Poisson's ratio and volume per atom of crystals that contain magnesium

We calculated the Poisson's ratio and volume per atom of 12 crystals that contain magnesium with PET-OMat-S, using UPET. The results are given in the table.

```
crystal,Poisson's ratio,volume per atom (Å³)
MgNi2Sn (Heusler),0.3188,14.645
Mg3SnTe2S2 (P4/mmm),0.2602,24.633
MgSe (zinc blende),0.3461,26.986
Sr3Mg3N4 (P2/m),0.2782,18.661
Mg3CdO4 (P3m1),0.3327,13.367
MgPbTeSe (R3m),0.2803,28.140
MgTl2C2 (P-3m1),0.4224,17.304
Mg3CdTe4 (Cm),0.3409,34.986
Mg2Zn2Te3S (Pmm2),0.3135,29.144
Mg4Te2SeS (P3m1),0.3454,29.476
MgZnHg3Te5 (Imm2),0.3164,34.847
MgZn3Se4 (Pm-3m),0.2825,19.801
```

Of all entries, MgTl2C2 has the highest Poisson's ratio (0.4224). Mg3SnTe2S2 has the lowest (0.2602). We find no clear link between the Poisson's ratio and the volume per atom here. These calculations do not show whether all of these crystals can be made. Some exist only on paper.